### Volume per atom and formation energy in a set of crystals that contain chlorine

The table below gives the volume per atom and formation energy of 14 crystals that contain chlorine. I calculated all values with PET-OMat-S in UPET.

```
crystal             volume per atom (Å³)  formation energy (eV/atom)
Fe2PCl (P-4m2)                    15.175                       0.060
Cu2SnP2Cl2 (Fmm2)                 22.555                      -0.278
Pt2Sb2PCl (P2_1)                  21.240                      -0.408
CrBrCl (P4/nmm)                   22.763                      -0.539
CuAg3Cl4 (P-43m)                  25.384                      -0.573
Mg2PCl (P-4m2)                    28.082                      -0.695
Tl2GeI3Cl3 (R3m)                  37.205                      -0.781
ZrBrCl (P4/nmm)                   23.961                      -1.086
KTiAsCl2 (P-6m2)                  28.285                      -1.301
Li6NCl3 (I4/m)                    15.766                      -1.323
Cs2InBiCl6 (Fm-3m)                37.916                      -1.586
K3MoCl6 (Fm-3m)                   31.517                      -1.666
CsRbSnCl6 (F-43m)                 33.195                      -1.697
RbYBr2Cl2 (R3m)                   33.113                      -2.126
```

Crystals with a larger volume per atom mostly have a lower formation energy. CuAg3Cl4 does not fit this tendency: its volume per atom is larger than that of Li6NCl3 (25.384 Å³ against 15.766 Å³), yet its formation energy is higher (-0.573 eV/atom against -1.323 eV/atom).